Crystals of space group I-4m2 that contain tin and their calculated band gap, density and mean nearest-neighbour distance

Calculated values of the band gap, density and mean nearest-neighbour distance for 7 crystals of space group I-4m2 that contain tin are summarized below. The calculations used LDA as implemented in SIESTA. Only the mean atomic mass is not a computed quantity here, as it is determined by the formula.

| crystal | band gap (eV) | density (g/cm³) | mean nearest-neighbour distance (Å) | mean atomic mass (u) |
|---|---|---|---|---|
| TiSnO4 | 2.346 | 5.067 | 1.9724 | 38.4 |
| SiSn | 0.000 | 5.795 | 2.7568 | 73.4 |
| Si9Sn | 0.185 | 2.917 | 2.3780 | 37.1 |
| Si2Ge3Sn | 0.250 | 4.675 | 2.4439 | 65.5 |
| GeSn | 0.000 | 7.037 | 2.8367 | 95.7 |
| Hf2SiSnO8 | 3.443 | 7.531 | 1.8343 | 52.6 |
| Ge2Sn3C | 0.000 | 5.988 | 2.4503 | 85.6 |

A mean band gap of 0.083 eV is found for the 3 crystals that contain germanium, compared with 1.494 eV for the rest. As a rule, though not without exceptions, the crystals with the larger mean nearest-neighbour distances show the smaller band gaps. Si2Ge3Sn runs against this trend. Its mean nearest-neighbour distance is larger than that of Si9Sn (2.4439 Å against 2.3780 Å), yet its band gap is larger (0.250 eV against 0.185 eV). With LDA, volumes usually come out slightly smaller than measured, so the calculated densities are slightly too high.